### Crystals of space group P2_1/m that contain tin: density, lattice parameter b and maximum zone-centre phonon frequency without LO shift

I ran PET-OMat-S calculations in UPET on 8 crystals of space group P2_1/m that contain tin to get their density, lattice parameter b and maximum zone-centre phonon frequency without LO shift. The table gives the results.

```
crystal     density (g/cm³)  b (Å)  max. phonon at Γ, no LO shift (cm⁻¹)
Sn2PbTe2Se              6.7   4.48                                136.56
CdSn2Te2Se              6.3   4.38                                138.08
CuAg2Sn                 9.2   4.62                                161.31
NiPdSn2                 9.0   3.92                                199.86
HfSnS4                  5.5   3.74                                326.28
Sn3P2N2                 4.7   3.95                                718.76
GeSn2N4                 5.6   3.34                                807.32
SiGeSnN4                4.9   3.15                                935.42
```

Where the lattice parameter b is larger, the maximum zone-centre phonon frequency without LO shift tends to be lower, with some exceptions. Compare CuAg2Sn with Sn2PbTe2Se: the first has the larger lattice parameter b (4.62 Å against 4.48 Å) and still the higher maximum zone-centre phonon frequency without LO shift (161.31 cm⁻¹ against 136.56 cm⁻¹). In this set the maximum zone-centre phonon frequency without LO shift is lowest for Sn2PbTe2Se (136.56 cm⁻¹) and highest for SiGeSnN4 (935.42 cm⁻¹).